This table collects calculated densities of states near the Fermi level for 18 crystals that contain zirconium, obtained with r2SCAN in VASP 6.6.1. All structures used here had first been relaxed with PBE. The mean atomic mass is taken from the formula, so it is not an output of the calculations.

| crystal | DOS within 0.2 eV of the Fermi level (states/eV per atom) | mean atomic mass (u) |
|---|---|---|
| ZrIr3 (Cu3Au type) | 0.65 | 167.0 |
| Zr3Ta3Pb4 (Amm2) | 0.49 | 164.5 |
| BaZrTe3 (P6_3/mmc) | 0.34 | 122.3 |
| ZrHfSi2 (Pmmn) | 0.37 | 81.5 |
| Zr2TeN (Pmm2) | 0.53 | 81.0 |
| ZrHfNb2WN5 (Imm2) | 0.33 | 70.9 |
| Zr2TaNbN4 (P-6m2) | 0.39 | 64.0 |
| ZrSi (Pnma) | 0.24 | 59.7 |
| Zr2TiNbSi4 (Pmmm) | 0.48 | 54.4 |
| ZrNb2N3 (P-3m1) | 0.41 | 53.2 |
| ZrNb2CN2 (P-3m1) | 0.37 | 52.8 |
| ZrTiCoSi2 (I-4m2) | 0.57 | 50.8 |
| ZrTi2MoSi4 (Pm) | 0.51 | 49.4 |
| ZrTiSi2 (Pmmn) | 0.39 | 48.8 |
| ZrVN2 (P-6m2) | 0.68 | 42.5 |
| ZrTiNbO6 (P3m1) | 0.49 | 36.4 |
| ZrTi4N5 (Immm) | 0.42 | 35.3 |
| ZrSi4N5 (R-3m) | 0.24 | 27.4 |

No clear connection between the mean atomic mass and the density of states near the Fermi level can be seen in this table.

These calculations do not show whether all of these crystals can be made, and some of them exist only on paper.